PBE calculations in CP2K supply the mean nearest-neighbour distance, density of states near the Fermi level and density for the 15 crystals of space group R3m of this table.

| crystal | mean nearest-neighbour distance (Å) | DOS within 0.2 eV of the Fermi level (states/eV per atom) | density (g/cm³) |
|---|---|---|---|
| Ta4C3 | 2.194 | 0.23 | 14.65 |
| TaNbCN | 2.185 | 0.28 | 11.28 |
| TaNbSiC | 2.323 | 0.66 | 9.16 |
| TaNbC2 | 2.081 | 0.43 | 8.82 |
| AuSnTeSe | 2.896 | 0.44 | 8.38 |
| Nb4C3 | 2.207 | 0.45 | 7.64 |
| HgSnTeS | 2.955 | 0.38 | 7.33 |
| CaZrCu2Sn2 | 2.711 | 0.20 | 6.20 |
| GaIn4As2N3 | 2.265 | 0.17 | 5.96 |
| ZrTiGe | 2.579 | 0.53 | 5.71 |
| NiSnAs2 | 2.423 | 0.65 | 5.70 |
| AlInTeC | 2.332 | 0.29 | 5.53 |
| Ga4Sb2PN | 2.359 | 0.17 | 5.10 |
| Ti2Si3Sn2C3 | 2.156 | 0.47 | 4.75 |
| Mn2TeS | 2.510 | 0.29 | 4.15 |

The density and the density of states near the Fermi level vary here without a clear connection. A mean density of states near the Fermi level of 0.21 states/eV per atom holds for the 3 crystals that contain nitrogen, and one of 0.42 states/eV per atom for the others.